Calculated values of band gaps for crystals that contain tellurium

Calculations with PBE in FLEUR were carried out for 15 crystals that contain tellurium. The resulting band gaps are summarized in the table. Prior to these calculations, the structures were relaxed with rVV10. Unlike the other quantities, the mean atomic mass was not calculated but derived from the formula.

```
crystal            band gap (eV)  mean atomic mass (u)
GeTe (rock salt)            0.50                   100
TaWTe4 (P-6m2)              0.00                   146
CrTe2 (P-3m1)               0.00                   102
MoTe2 (P6_3/mmc)            0.73                   117
BiTe (P-3m1)                0.00                   168
GeBi2Te4 (R-3m)             0.55                   143
WMo3Te4S4 (P3m1)            0.00                    93
GeTe (wurtzite)             0.47                   100
Ge2Sb2Te5 (P-3m1)           0.32                   114
V2Ge2Te5 (P-3m1)            0.00                    98
Sc2Ge2Te5 (P-3m1)           0.71                    97
WTe2 (P6_3/mmc)             0.81                   146
Ge2TeS (P2_1/m)             0.25                    76
Ge4TeSeS2 (Pm)              0.73                    70
Y2Ge2Te5 (P-3m1)            0.90                   107
```

When the crystals are compared by band gap, no consistent pattern in the mean atomic mass emerges.